Crystals that contain copper, calculated volume per atom and formation energy

VASP 6.6.1 calculations with PBEsol provided the volume per atom and formation energy of the 9 crystals that contain copper in the table. Unlike the other columns, the mean atomic mass is obtained directly from the formula and not from the calculations.

| crystal | mean atomic mass (u) | volume per atom (Å³) | formation energy (eV/atom) |
|---|---|---|---|
| Al3Ga2CuO8 (Cm) | 29.42 | 10.7 | -2.299 |
| HfZnCu2O4 (P-3m1) | 54.37 | 12.4 | -1.496 |
| Al5Ni4Cu (P4/m) | 43.32 | 11.9 | -0.601 |
| Al5Cu4Pt3 (Cmm2) | 81.19 | 14.0 | -0.270 |
| CuAgPdSn (P2_1) | 99.14 | 15.9 | -0.202 |
| InNi2CuSb (P3m1) | 83.50 | 15.6 | -0.149 |
| Cu6SbAsSe8 (Amm2) | 75.61 | 21.6 | -0.093 |
| CuRuTeSe (R3m) | 92.80 | 18.0 | 0.094 |
| CuHg3 (I4/mmm) | 166.33 | 19.2 | 0.191 |

Of the crystals listed, Cu6SbAsSe8 has the largest volume per atom (21.6 Å³) and Al3Ga2CuO8 the smallest (10.7 Å³). The table shows a tendency for the volume per atom to rise with the formation energy.

Contrary to this tendency, the volume per atom of Al5Ni4Cu (11.9 Å³) is smaller than that of HfZnCu2O4 (12.4 Å³), even though the formation energy of Al5Ni4Cu (-0.601 eV/atom) is higher than that of HfZnCu2O4 (-1.496 eV/atom). Among the crystals, the 3 that contain aluminium average 12.2 Å³ in volume per atom, against 17.1 Å³ for the remainder.